**Minimum direct gap, density and formation energy of crystals of two elements**

Listed here are the minimum direct gap, density and formation energy of 8 crystals of two elements. All values were obtained from revTPSS calculations run in VASP.

```
crystal           minimum direct gap (eV)  density (g/cm³)  formation energy (eV/atom)
PbTe (rock salt)                      0.8              8.1                     -0.3870
WO3 (P2_1/c)                          1.5              6.9                     -1.9701
ScN (P6_3/mmc)                        1.2              3.6                     -1.8409
WO3 (P4/ncc)                          1.0              6.9                     -1.9671
CaBr2 (fluorite)                      4.1              3.6                     -2.1298
OsP2 (Pnnm)                           1.2              9.6                     -0.4952
MgO (rock salt)                       4.7              3.5                     -2.7993
Sn3N4 (Fd-3m)                         0.4              7.3                      0.0441
```

Where a crystal has a higher density than another, its formation energy is in most cases higher as well. A counterexample is given by WO3 (P2_1/c) and ScN. Although WO3 (P2_1/c) has the higher density (6.9 g/cm³ against 3.6 g/cm³), a lower formation energy is obtained for it (-1.9701 eV/atom against -1.8409 eV/atom). The highest density in the table is found for OsP2 (9.6 g/cm³), and the lowest density for MgO (3.5 g/cm³).